# Computed elastic constant C33 and density of crystals of space group R-3m

Here are the calculated elastic constant C33 and density for 9 crystals of space group R-3m, obtained with PET-MAD-S 1.6 in UPET.

```
crystal     C33 (GPa)  density (g/cm³)
NaN3            102.1              1.9
YGaN2           351.1              6.5
Al2Ga5N7        578.0              6.6
MgPb3S4          99.7              6.6
ZnPbSe2         107.3              7.6
Nb3Mo2N5        308.1              8.5
HgPbSe2          80.2              8.8
NbMo3           264.2              9.7
Ta2Nb2MoC5      370.8             10.6
```

For this set, the elastic constant C33 and the density appear unrelated. Averaged over the 3 crystals that contain lead, the elastic constant C33 is 95.7 GPa, against 329.1 GPa for the rest.